The distance to the site's neighbours and change in volume per atom of 7 point defects in crystals that contain aluminium were calculated with SevenNet-0. The program was SevenNet. The results are in the table.

```json
[
  {"crystal": "ZrAl3", "crystal structure": "Cu3Au type", "defect": "Nb-doped, cell of 32 atoms", "mean distance to neighbours (Å)": 2.866, "change in volume (%)": -1.009},
  {"crystal": "Mg2Mn3AlSe8", "crystal structure": "R-3m", "defect": "Cu-doped, cell of 28 atoms", "mean distance to neighbours (Å)": 2.463, "change in volume (%)": -2.635},
  {"crystal": "AlGa2As3", "crystal structure": "Imm2", "defect": "16.7% Si", "mean distance to neighbours (Å)": 2.451, "change in volume (%)": -0.152},
  {"crystal": "Hf2Al4C5", "crystal structure": "R-3m", "defect": "Mo-doped, cell of 33 atoms", "mean distance to neighbours (Å)": 2.322, "change in volume (%)": -0.916},
  {"crystal": "AlInCdO4", "crystal structure": "R3m", "defect": "Pb-doped, +1.5% biaxial strain in the (0001) plane, cell of 28 atoms", "mean distance to neighbours (Å)": 2.297, "change in volume (%)": 1.321},
  {"crystal": "AlCuO2", "crystal structure": "R-3m", "defect": "Cd-doped, cell of 28 atoms", "mean distance to neighbours (Å)": 2.242, "change in volume (%)": 6.432},
  {"crystal": "YAl2GaN4", "crystal structure": "P-42m", "defect": "Zn-doped, cell of 32 atoms", "mean distance to neighbours (Å)": 2.129, "change in volume (%)": 0.771}
]
```

The change in volume per atom ranges from -2.635 % for Cu-doped Mg2Mn3AlSe8 to 6.432 % for Cd-doped AlCuO2. Crystals with a larger distance to the site's neighbours mostly have a smaller change in volume per atom. Compare Nb-doped ZrAl3 and Cu-doped Mg2Mn3AlSe8. The distance to the site's neighbours is larger for Nb-doped ZrAl3, 2.866 Å against 2.463 Å. Still, the change in volume per atom of Nb-doped ZrAl3 is larger, -1.009 % against -2.635 %.